For 7 crystals of two elements, the formation energy, mean nearest-neighbour distance and density of states near the Fermi level listed here were calculated with LDA, using SIESTA.

| crystal | formation energy (eV/atom) | mean nearest-neighbour distance (Å) | DOS within 0.2 eV of the Fermi level (states/eV per atom) |
|---|---|---|---|
| AuBi4 (Ccce) | 0.043 | 2.94 | 0.395 |
| IrW (P4/mmm) | −0.309 | 2.74 | 0.425 |
| ZnSn3 (P6_3/mmc) | 0.151 | 3.13 | 0.459 |
| W6Mo (C2/m) | −0.001 | 2.71 | 0.495 |
| Nb2C (CdI2 type) | −0.556 | 2.17 | 0.502 |
| NbMo (R-3m) | 0.265 | 2.69 | 0.832 |
| Cr2Al (I4/mmm) | −0.113 | 2.41 | 0.835 |

Between AuBi4 and Cr2Al lies the full spread in density of states near the Fermi level, from 0.395 states/eV per atom to 0.835 states/eV per atom. Crystals with a higher density of states near the Fermi level mostly have a smaller mean nearest-neighbour distance. Against this tendency, ZnSn3 has a higher density of states near the Fermi level than AuBi4 (0.459 states/eV per atom against 0.395 states/eV per atom) but a larger mean nearest-neighbour distance (3.13 Å against 2.94 Å).